For a first look at crystals that contain sulfur, the table shows the band gaps of 12 of them, as calculated with HSE06@PBE in GPAW 26.7.0. Keep in mind that the structures were first relaxed with r2SCAN, and only then were the values calculated with another method. The mean atomic mass is worked out from the formula, not from the calculations.

```
crystal      structure  band gap (eV)  mean atomic mass (u)
Ge2SnS6             C2           2.61                 50.70
RuS2              Pnnm           1.60                 55.06
Pb4TeSe2S         C2/m           0.83                143.30
ZnPbS2            P3m1           1.51                 84.17
Tl2SnAs2S6         P-3           1.68                 79.06
AlCdS2Cl          P2/m           2.22                 47.79
Zn4Se3S             Cc           2.45                 66.31
AlGaAg2S4          I-4           2.69                 55.09
KS3Br              R3m           2.80                 43.04
ZnS           wurtzite           3.38                 48.72
Mg3Se2S          P-3m1           2.83                 43.82
Zr2BiAs3S12         Pm           1.24                 55.61
```

As a general tendency, the band gap is smaller where the mean atomic mass is higher. Zn4Se3S and RuS2 go against this. With 66.31 u, Zn4Se3S has the higher mean atomic mass (for RuS2 it is 55.06 u), but the band gap of Zn4Se3S, 2.45 eV, is larger than that of RuS2, 1.60 eV. The largest band gap belongs to ZnS (3.38 eV), and the smallest to Pb4TeSe2S (0.83 eV). RuS2 and AlGaAg2S4 are close in mean atomic mass, 55.06 u against 55.09 u, yet they differ clearly in band gap, 1.60 eV against 2.69 eV.